## Table of distance to the site's neighbours, change in volume per atom and substitution energy for sulfur-doped crystals

Listed below are the distance to the site's neighbours, change in volume per atom and substitution energy of 11 sulfur-doped crystals. All values were obtained from HSE06 calculations in the unnamed plane-wave code.

| crystal | crystal structure | defect | mean distance to neighbours (Å) | change in volume (%) | substitution energy (eV) |
|---|---|---|---|---|---|
| In2Ni3Se2 | R-3m | S-doped, cell of 28 atoms | 2.13 | -0.78 | -0.359 |
| Mg2GaCuSe4 | I-42m | S-doped, cell of 40 atoms | 2.40 | -0.77 | -0.228 |
| Sr5TeSe4 | I4/m | S-doped, cell of 40 atoms | 3.11 | -0.53 | -0.036 |
| InAs | rock salt | S-doped, cell of 32 atoms | 2.82 | -0.37 | -1.338 |
| La3SnO3 | C2/m | S-doped, cell of 28 atoms | 2.81 | 2.65 | 2.296 |
| Ba2NaTa3O9 | P-3m1 | S-doped, cell of 30 atoms | 2.39 | 2.99 | 3.603 |
| Li7TaO6 | R3 | S-doped, cell of 56 atoms | 2.29 | 3.47 | 3.214 |
| Ba3SnO | Pm-3m | S-doped, cell of 40 atoms | 2.96 | 3.68 | 1.805 |
| La2BiO2 | I4/mmm | S-doped, cell of 25 atoms | 2.64 | 3.75 | 4.044 |
| IrO2 | P4_2/mnm | S-doped, cell of 24 atoms | 2.10 | 3.79 | 2.001 |
| TiAl2O5 | Cmcm | S-doped, cell of 48 atoms | 2.24 | 4.59 | 4.703 |

For most pairs of crystals in the table, the one with the higher substitution energy also has the larger change in volume per atom. S-doped Ba2NaTa3O9 and S-doped IrO2 do not follow this trend. S-doped Ba2NaTa3O9 has the higher substitution energy (3.603 eV against 2.001 eV), but its change in volume per atom is smaller (2.99 % against 3.79 %). Grouping the table by whether the crystals contain oxygen gives a mean change in volume per atom of 3.56 % for those 7 crystals and -0.61 % for the others. S-doped TiAl2O5 has the largest change in volume per atom of all entries, 4.59 %, while S-doped In2Ni3Se2 has the smallest change in volume per atom, -0.78 %.